The table below gives the calculated gap between filled and empty levels and distance to the site's neighbours of 11 point defects in crystals that contain chlorine, obtained with r2SCAN in VASP.

\begin{tabular}{lrrrr}
\hline
crystal & crystal structure & defect & gap between filled and empty levels (eV) & mean distance to neighbours (Å) \\
\hline
KCl & rock salt & 25\% O & 0.0 & 3.08 \\
YClO & P4/nmm & N-doped, cell of 24 atoms & 1.1 & 2.29 \\
Cs2ReCl6 & Fm-3m & Ga-doped, cell of 36 atoms & 0.0 & 2.39 \\
InCl & Cmcm & S-doped, cell of 24 atoms & 0.0 & 2.82 \\
CaClF & P4/nmm & Sr-doped, cell of 24 atoms & 6.3 & 2.48 \\
CaH2CClO3 & C2/m & Se-doped, cell of 32 atoms & 0.8 & 2.25 \\
Rb2PbCl6 & Fm-3m & Zr-doped, cell of 36 atoms & 1.8 & 2.47 \\
AcCl3 & P6\_3/m & 16.7\% Sr & 0.0 & 3.06 \\
Li3BrCl2 & Immm & Se-doped, cell of 30 atoms & 1.2 & 2.68 \\
Na5BrCl4 & R-3m & Li-doped, cell of 30 atoms & 5.1 & 2.75 \\
SrCl2 & fluorite & Ba-doped, cell of 24 atoms & 5.9 & 3.13 \\
\hline
\end{tabular}

In this table there is no clear relation between distance to the site's neighbours and gap between filled and empty levels. Sr-doped CaClF and Zr-doped Rb2PbCl6 have nearly the same distance to the site's neighbours (2.48 Å and 2.47 Å) but clearly different gaps between filled and empty levels (6.3 eV and 1.8 eV). The distance to the site's neighbours ranges from 2.25 Å for Se-doped CaH2CClO3 to 3.13 Å for Ba-doped SrCl2.